The table below lists the maximum shift of a host atom, defect formation energy and outward shift of the neighbours of 8 aluminium vacancies, calculated with PET-OMat-S in UPET 0.3.1.

| crystal | crystal structure | defect | max. shift of a host atom (Å) | defect formation energy (eV) | mean outward shift of neighbours (Å) |
|---|---|---|---|---|---|
| Ga3AlN4 | P3m1 | Al vacancy, cell of 31 atoms | 0.2 | 8.614 | 0.223 |
| Al3B5N8 | Cm | Al vacancy (site 1 of 3), cell of 31 atoms | 0.2 | 6.808 | 0.030 |
| Al4C3 | R-3m | Al vacancy (1-fold site), cell of 27 atoms | 0.3 | 3.976 | 0.230 |
| Al3GaAs3P | Pm | Al vacancy (next to 4 As), cell of 31 atoms | 0.2 | 3.825 | -0.201 |
| Ga3AlAs4 | Cm | Al vacancy, +1% biaxial strain in the (001) plane, cell of 31 atoms | 0.2 | 3.370 | -0.230 |
| Al6Pt6W | Cm | Al vacancy (site 4 of 4), cell of 25 atoms | 0.2 | 2.308 | -0.038 |
| Al3Sb2As | P3m1 | Al vacancy (site 4 of 6), cell of 35 atoms | 0.3 | 2.172 | -0.309 |
| Al4Cu9 | P-43m | Al vacancy (11-fold site), cell of 51 atoms | 0.3 | 1.782 | -0.084 |

The defect formation energy and the outward shift of the neighbours broadly rise together. Crystals with a higher defect formation energy mostly also have a larger outward shift of the neighbours. Compare the Al vacancy in Al3GaAs3P with the Al vacancy in Al6Pt6W. The defect formation energy is 3.825 eV for the Al vacancy in Al3GaAs3P and 2.308 eV for the Al vacancy in Al6Pt6W, so it is higher for the Al vacancy in Al3GaAs3P, yet the outward shift of the neighbours of the Al vacancy in Al3GaAs3P, -0.201 Å, is smaller than the -0.038 Å of the Al vacancy in Al6Pt6W.

These are neutral defects. Their energies correspond to atoms being exchanged with the pure elements.